Listed here are 10 films with (0001) faces with their density of states near the Fermi level and net spin moment per atom. The values come from calculations with WC, run in FLEUR. The geometries used here come from an earlier relaxation with PBEsol.

```
crystal        crystal structure                     film  DOS within 0.2 eV of the Fermi level (states/eV per atom)  net moment per atom (μB)
VSi2(0001)                P6_422                   12.6 Å                                                       0.63                      0.14
Fe3Sn(0001)                    –   8 Å, Sn at the surface                                                       0.71                      1.67
Co(0001)                       –  10 Å, Co at the surface                                                       0.95                      1.60
Co3Mo(0001)             P6_3/mmc                    8.1 Å                                                       1.06                      0.33
Co3Ir2(0001)                   –  10 Å, Ir at the surface                                                       1.12                      1.05
Ti6SnPb(0001)                  –  10 Å, Sn at the surface                                                       1.31                      0.19
Ti6InPb(0001)                  –  10 Å, In at the surface                                                       1.32                      0.25
Co3Rh2(0001)                   –  10 Å, Rh at the surface                                                       1.34                      1.16
CoNi3(0001)             P6_3/mmc                    4.0 Å                                                       1.53                      0.93
Ni(0001)                     hcp                    4.0 Å                                                       1.86                      0.70
```

In this set the density of states near the Fermi level is highest for Ni(0001) (1.86 states/eV per atom) and lowest for VSi2(0001) (0.63 states/eV per atom). The net spin moment per atom gives little guide to the density of states near the Fermi level here.